# Computed density and volume per atom of elemental crystals

We calculated density and volume per atom for 9 elemental crystals with PBE in the unnamed plane-wave code, and the results are collected in the table below.

| crystal | structure | density (g/cm³) | volume per atom (Å³) |
|---|---|---|---|
| Ca | P4/mbm | 1.3 | 50.0 |
| Rb | Pmmm | 1.5 | 97.8 |
| Rb | I4/mmm | 1.6 | 88.4 |
| Si | Imma | 2.3 | 20.5 |
| Si | P-4c2 | 2.5 | 18.6 |
| P | P4_332 | 3.1 | 16.5 |
| Ti | Cmcm | 4.6 | 17.4 |
| V | Ia-3 | 5.5 | 15.5 |
| In | fcc | 6.9 | 27.5 |

- The density is highest for In, at 6.9 g/cm³, and lowest for Ca, at 1.3 g/cm³.
- Sorting by density mostly sorts by volume per atom in reverse: crystals with a higher density generally show a smaller volume per atom.
- The trend breaks for In and P. With 6.9 g/cm³ against 3.1 g/cm³, the density of In is higher, while its volume per atom of 27.5 Å³ is larger than the 16.5 Å³ of P.
- For In, the heavier atoms (114.8 u on average, versus 31.0 u for P) are what make it denser, even though each atom takes up more space than in P.